Listed below are 13 crystals that contain selenium with their volume per atom, elastic constant C44 and Young's modulus. All values were calculated with Stillinger-Weber, using LAMMPS.

| crystal | structure | volume per atom (Å³) | C44 (GPa) | Young's modulus (GPa) |
|---|---|---|---|---|
| Hg8Te4Se3S | P3m1 | 30.38 | 14.99 | 43.54 |
| Hg4Te2SeS | R3m | 29.92 | 15.23 | 43.81 |
| Zn2Hg6Te6SeS | R3m | 30.36 | 15.24 | 44.51 |
| Cd4Hg4Te7Se | P3m1 | 33.02 | 16.17 | 47.25 |
| Hg4TeSeS2 | P3m1 | 27.73 | 17.53 | 48.56 |
| ZnCd4Te4Se | R3m | 31.47 | 18.86 | 56.38 |
| ZnCd3Te3Se | R3m | 30.88 | 19.21 | 57.56 |
| Cd8Te3Se4S | R3m | 29.55 | 24.68 | 66.89 |
| Zn3Te2Se | I-4m2 | 26.50 | 31.37 | 71.87 |
| Zn4Hg4TeSe3S4 | P3m1 | 24.68 | 24.53 | 73.61 |
| Zn8TeSe3S4 | P3m1 | 22.21 | 28.37 | 90.30 |
| Zn4TeSeS2 | I-42m | 22.83 | 41.64 | 91.33 |
| Zn4Cd4SeS7 | P3m1 | 22.60 | 33.83 | 98.96 |

The volume per atom ranges from 22.21 Å³ for Zn8TeSe3S4 to 33.02 Å³ for Cd4Hg4Te7Se. On the whole, the volume per atom is smaller where the Young's modulus is higher. ZnCd4Te4Se and Hg4Te2SeS are an exception. The Young's modulus of ZnCd4Te4Se, 56.38 GPa, exceeds that of Hg4Te2SeS, 43.81 GPa, yet the volume per atom of ZnCd4Te4Se is larger: 31.47 Å³ against 29.92 Å³. Cd4Hg4Te7Se is another exception. It has the higher Young's modulus (47.25 GPa against 43.54 GPa for Hg8Te4Se3S), yet its volume per atom is larger, at 33.02 Å³ against 30.38 Å³. The 9 crystals that contain sulfur have a mean volume per atom of 26.70 Å³. The others average 30.47 Å³.